Using the unnamed code with PBE, work function, density of states near the Fermi level and surface energy were calculated for 6 films that contain aluminium. The table gives the results.

```
crystal           crystal structure    film  work function (eV)  DOS within 0.2 eV of the Fermi level (states/eV per atom)  surface energy (J/m²)
TiAl(110)                    P4/mmm  16.0 Å                4.04                                                       1.00                  1.644
TiTaAlC(10-10)                P-3m1   8.0 Å                4.04                                                       0.60                  2.746
TiTaAl4(010)                   Amm2   3.9 Å                4.16                                                       0.71                  1.817
AlCu(100)                      C2/m   4.0 Å                4.35                                                       0.47                  1.299
AlNi(10-10)                    R-3m   5.5 Å                4.35                                                       0.76                  1.627
Al5NiPt2Ru2(110)               P4mm   6.5 Å                4.71                                                       0.49                  1.537
```

Crystals with a higher surface energy mostly have a smaller work function, though not in every case. Compare TiTaAl4(010) with TiAl(110). The surface energy of TiTaAl4(010) is 1.817 J/m², that of TiAl(110) 1.644 J/m², and yet the work function of TiTaAl4(010) (4.16 eV) is larger than that of TiAl(110) (4.04 eV). Splitting the table, the 3 crystals that contain titanium give a mean work function of 4.08 eV, and the remaining ones 4.47 eV.